Below are 9 zinc-doped crystals. For each one, MACE calculations at the MACE-MPA-0 level give the change in volume per atom and substitution energy shown.

```
crystal      crystal structure                      defect  change in volume (%)  substitution energy (eV)
BN                 zinc blende  Zn-doped, cell of 54 atoms                   2.8                       5.4
LaNi2As2                P4/nmm  Zn-doped, cell of 30 atoms                   1.1                       0.5
GaB5As3P3                 P3m1  Zn-doped, cell of 36 atoms                   0.2                       1.5
TiPt3               Cu3Au type  Zn-doped, cell of 32 atoms                  -0.2                       0.7
Ca3Ag3SbAs2              P-62m  Zn-doped, cell of 54 atoms                  -0.2                       0.1
Al5Mo                   P6_322  Zn-doped, cell of 36 atoms                  -0.2                       0.2
Ti6AlInC2               P4/mmm  Zn-doped, cell of 40 atoms                  -0.3                       0.7
Al2Cu                CdI2 type  Zn-doped, cell of 27 atoms                  -0.3                       0.1
NaAu2              cubic Laves  Zn-doped, cell of 24 atoms                  -1.2                       0.0
```

You can see a tendency for the substitution energy to be higher where the change in volume per atom is larger. Zn-doped Ca3Ag3SbAs2 and Zn-doped Ti6AlInC2 go against the tendency. The change in volume per atom of Zn-doped Ca3Ag3SbAs2 is larger (-0.2 %, compared with -0.3 %), and still its substitution energy is lower: 0.1 eV compared with 0.7 eV. The substitution energy is highest for Zn-doped BN, at 5.4 eV, and lowest for Zn-doped NaAu2, at 0.0 eV. The defect energies assume neutral defects and atoms exchanged with the pure elements.